Calculations with PBEsol in GPAW 26.7.0 give the volume per atom, median optical transition energy and density of the 8 crystals that contain zirconium shown in the table. Whether every crystal in the list can be made is not decided by such calculations. Some of them are purely hypothetical.

| crystal | volume per atom (Å³) | median optical transition energy (eV) | density (g/cm³) |
|---|---|---|---|
| ZrTiPb2O6 (P4/mmm) | 13.1 | 5.4 | 8.21 |
| Ba2ZrTiO6 (P4/mmm) | 13.6 | 7.2 | 6.20 |
| ZrGeO3 (cubic perovskite) | 13.6 | 4.4 | 5.18 |
| ZrZnCuAgSe4 (I-4) | 23.9 | 3.5 | 5.59 |
| ZrSnPb2O6 (P4/mmm) | 13.8 | 5.8 | 8.67 |
| Zr3HfO8 (I-42m) | 11.0 | 8.3 | 7.31 |
| ZrZnAg2Se4 (I-42m) | 25.5 | 3.7 | 5.61 |
| ZrZnCu2Se4 (I-42m) | 22.6 | 3.2 | 5.52 |

The median optical transition energy is highest for Zr3HfO8 and lowest for ZrZnCu2Se4, at 8.3 eV and 3.2 eV respectively. In general, the higher the median optical transition energy, the smaller the volume per atom, although the trend is not strict. Compare ZrZnAg2Se4 and ZrZnCu2Se4: the median optical transition energy is 3.7 eV for ZrZnAg2Se4 and 3.2 eV for ZrZnCu2Se4, so ZrZnAg2Se4 has the higher median optical transition energy. Its volume per atom, however, is larger: 25.5 Å³ against 22.6 Å³. Of the crystals in the table, 3 contain selenium. Their mean median optical transition energy is 3.5 eV, against 6.2 eV for the others.